### Ionisation energy and electron affinity for a set of sheets that contain tin

The following 8 sheets that contain tin are listed with their ionisation energy and electron affinity, as calculated with PBEsol+D3(BJ) in the program GPAW 26.7.0. The geometries come from an earlier relaxation with PBE+D3(BJ).

\begin{tabular}{lrrr}
\hline
crystal & form & ionisation energy (eV) & electron affinity (eV) \\
\hline
GeSn2Se6 & 2 layers & 5.766 & 5.584 \\
GeSnSe4 & 2 layers & 5.551 & 5.503 \\
Sn2SeS3 & 2 layers & 6.277 & 5.402 \\
SnSe2 & 5 layers & 5.837 & 5.381 \\
SnSeS & 3 layers & 5.897 & 5.176 \\
SnS2 & single layer & 6.691 & 5.157 \\
SnO & 3 layers & 4.206 & 3.800 \\
BaSnF4 & 2 layers & 5.607 & 2.266 \\
\hline
\end{tabular}

In this table, the ionisation energy and the electron affinity show no clear relation to each other.